Listed here are 9 crystals that contain vanadium and their density, net spin moment per atom, mean nearest-neighbour distance and formation energy, each value calculated by the unnamed code with PBEsol.

| crystal | structure | density (g/cm³) | net moment per atom (μB) | mean nearest-neighbour distance (Å) | formation energy (eV/atom) |
|---|---|---|---|---|---|
| V2GeO4F2 | Pnma | 4.6 | 0.44 | 1.8466 | −2.28 |
| Ba2VBiO6 | Pm | 5.8 | 0.04 | 2.0434 | −2.20 |
| V2CuO6 | P-1 | 3.8 | 0.11 | 1.7306 | −1.96 |
| Zr2Ti2VN5 | Imm2 | 6.5 | 0.04 | 2.1306 | −1.70 |
| VCuAsO6 | Cc | 4.1 | 0.11 | 1.7221 | −1.46 |
| VPb2BiO6 | P4/mmm | 9.1 | 0.10 | 2.1161 | −1.37 |
| HfNbV2N4 | P4/mmm | 9.0 | 0.12 | 2.1124 | −1.27 |
| Sc2V2SiGe | P4mm | 5.0 | 0.10 | 2.6042 | −0.67 |
| VFeRu2 | Heusler | 9.9 | 1.04 | 2.5587 | −0.06 |

A larger mean nearest-neighbour distance generally goes with a higher density here, though not in every case. One exception: the mean nearest-neighbour distance of Sc2V2SiGe is larger than that of VPb2BiO6, 2.6042 Å against 2.1161 Å, yet its density, 5.0 g/cm³, is lower than 9.1 g/cm³. Sc2V2SiGe has the largest mean nearest-neighbour distance at 2.6042 Å. VCuAsO6 has the smallest mean nearest-neighbour distance at 1.7221 Å.